# Point defects in crystals that contain magnesium compared by maximum gap near the Fermi level, distance to the site's neighbours and change in volume per atom

For 9 point defects in crystals that contain magnesium the table gives maximum gap near the Fermi level, distance to the site's neighbours and change in volume per atom, each value calculated at the r2SCAN level with the unnamed plane-wave code.

```
crystal        crystal structure                      defect  max. gap near the Fermi level (eV)  mean distance to neighbours (Å)  change in volume (%)
Mg2InAgTe4                 I-42m  Ge-doped, cell of 32 atoms                                 0.7                           2.7602                −0.461
MgAlInO4                     R3m  Si-doped, cell of 28 atoms                                 3.1                           1.7634                 1.179
Mg3ZnO4                    Pm-3m                    8.33% Bi                                 2.6                           2.3214                 7.921
Mg5ZnO6                     Amm2                    3.33% Li                                 3.0                           2.0982                −0.410
Mg2ZnCd2HgTe6                 C2                      25% In                                 1.1                           2.9410                 1.493
MgTe                         R3m  Bi-doped, cell of 42 atoms                                 1.8                           2.9009                 0.612
Mg2Si2AsP3                    C2                     6.67% S                                 1.6                           2.4585                −0.139
MgZn7O8                       Pm   H-doped, cell of 32 atoms                                 2.0                           2.0301                 0.684
MgZnO2                      P3m1  La-doped, cell of 36 atoms                                 2.2                           2.2692                 4.702
```

Of all the crystals here, the distance to the site's neighbours is largest for Mg2ZnCd2HgTe6 with 25% In (2.9410 Å) and smallest for Si-doped MgAlInO4 (1.7634 Å). On the whole, the larger the maximum gap near the Fermi level, the smaller the distance to the site's neighbours, as a rule rather than without fail. The tendency does not hold for every pair. Mg3ZnO4 with 8.33% Bi has the larger maximum gap near the Fermi level (2.6 eV against 2.0 eV for H-doped MgZn7O8), yet its distance to the site's neighbours of 2.3214 Å is larger than that of H-doped MgZn7O8, at 2.0301 Å. The 3 crystals that contain tellurium have a mean distance to the site's neighbours of 2.8674 Å, while the others average 2.1568 Å.